This table gives the change in volume per atom, density of states near the Fermi level and distance to the site's neighbours of 8 point defects in crystals that contain germanium, as obtained from AM05 calculations carried out in VASP.

| crystal | crystal structure | defect | change in volume (%) | DOS within 0.4 eV of the Fermi level (states/eV per atom) | mean distance to neighbours (Å) |
|---|---|---|---|---|---|
| SiGe2Pb | P-4m2 | 25% Ga | -4.380 | 0.21 | 2.4781 |
| SiGe2Sn | R3m | Sb-doped, cell of 28 atoms | 0.484 | 0.16 | 2.6496 |
| Ni6Pt2Si7Ge | Pm | 16.7% Al | 5.606 | 0.33 | 2.6702 |
| Ge | Ia-3 | 12.5% Sb | 5.978 | 0.35 | 2.7354 |
| Si2Ge3C | P3m1 | Ga-doped, cell of 24 atoms | 0.158 | 0.12 | 2.3346 |
| Ge4Sn | I-4m2 | 6.25% Sb | 3.319 | 0.17 | 2.7539 |
| Ge3Sn | P3m1 | 16.7% P | -1.956 | 0.19 | 2.5290 |
| LiPd2Ge | Heusler | 12.5% Al | -0.192 | 0.45 | 2.5928 |

- The distance to the site's neighbours is largest for Ge4Sn with 6.25% Sb (2.7539 Å) and smallest for Ga-doped Si2Ge3C (2.3346 Å).
- Looking down the table, one sees that the distance to the site's neighbours mostly follows the change in volume per atom: crystals with a larger change in volume per atom usually have a larger distance to the site's neighbours.
- A comparison of Ga-doped Si2Ge3C with Ge3Sn with 16.7% P runs against this tendency: Ga-doped Si2Ge3C has a larger change in volume per atom (0.158 % against -1.956 %), and yet its distance to the site's neighbours, 2.3346 Å, is smaller than the 2.5290 Å of Ge3Sn with 16.7% P.
- For the 4 crystals that contain silicon, the mean distance to the site's neighbours comes to 2.5331 Å. The other crystals give a mean of 2.6528 Å.